## Crystals of space group Fd-3m that contain silicon compared by maximum zone-centre phonon frequency without LO shift, density, band gap and formation energy

Here we compare 6 crystals of space group Fd-3m that contain silicon. For each one the table gives the maximum zone-centre phonon frequency without LO shift, density, band gap and formation energy. The values come from PBEsol calculations in VASP.

| crystal | max. phonon at Γ, no LO shift (cm⁻¹) | density (g/cm³) | band gap (eV) | formation energy (eV/atom) |
|---|---|---|---|---|
| SiO2 | 1189 | 1.9 | 5.47 | -2.8737 |
| Si3N4 | 953 | 4.0 | 3.28 | -1.1835 |
| V2Si2O7 | 915 | 4.7 | 0.58 | -2.5431 |
| Sc2Si2O7 | 858 | 4.3 | 3.81 | -3.2596 |
| Lu2Si2O7 | 787 | 8.0 | 5.02 | -3.2420 |
| LiSi | 352 | 2.0 | 0.00 | 0.0339 |

The band gap of SiO2 is 5.47 eV. This is the largest value here. The smallest value belongs to LiSi, at 0.00 eV. As a rule, a higher formation energy comes with a smaller band gap. The rule is a tendency, not a law. An exception is SiO2 against Sc2Si2O7: SiO2 has the higher formation energy of the two (-2.8737 eV/atom against -3.2596 eV/atom), yet its band gap of 5.47 eV is larger than that of Sc2Si2O7 (3.81 eV).